### Overview of density and lattice parameter a in crystals of space group Cmcm that contain nitrogen

This table collects calculated density and lattice parameter a for 6 crystals of space group Cmcm that contain nitrogen, obtained with PBEsol in SIESTA 5.4.2.

\begin{tabular}{lrr}
\hline
crystal & density (g/cm³) & a (Å) \\
\hline
YSc2N3 & 5.0 & 4.63 \\
LaCN2F & 5.0 & 3.86 \\
Zr3N2O3 & 5.1 & 4.03 \\
YScInN3 & 6.2 & 4.70 \\
YGa2N3 & 6.5 & 4.65 \\
BiCN2F & 7.0 & 3.71 \\
\hline
\end{tabular}

Across the table, knowing the density of a crystal says little about its lattice parameter a.